Calculated shear modulus, lattice parameter a and density for crystals of the Cu3Au type

Calculated values of shear modulus, lattice parameter a and density for 9 crystals of the Cu3Au type follow. All runs used PBE in the unnamed plane-wave code.

\begin{tabular}{lrrr}
\hline
crystal & shear modulus (GPa) & a (Å) & density (g/cm³) \\
\hline
YIn3 & 25.4 & 4.6513 & 7.15 \\
LuMg3 & 15.3 & 4.6102 & 4.20 \\
YGa3 & 37.5 & 4.2811 & 6.31 \\
YAl3 & 59.8 & 4.2600 & 3.64 \\
Au3Pd & 22.5 & 4.1010 & 16.79 \\
NbZn3 & 72.8 & 3.9377 & 7.86 \\
TaIr3 & 210.7 & 3.9229 & 20.84 \\
Cu3Pt & 54.9 & 3.7281 & 12.36 \\
MnNi3 & 93.9 & 3.5651 & 8.47 \\
\hline
\end{tabular}

The density ranges from 3.64 g/cm³ for YAl3 to 20.84 g/cm³ for TaIr3. As a rule, a larger lattice parameter a goes with a lower density in this table.

YIn3 runs against this: its lattice parameter a is larger than that of YAl3 (4.6513 Å against 4.2600 Å), but its density is higher (7.15 g/cm³ against 3.64 g/cm³). Averaged over the 3 crystals that contain yttrium, the density is 5.70 g/cm³. The remaining crystals average 11.75 g/cm³. The density increases at every step of the series YAl3 3.64 g/cm³, YGa3 6.31 g/cm³, YIn3 7.15 g/cm³, where one element moves down a group.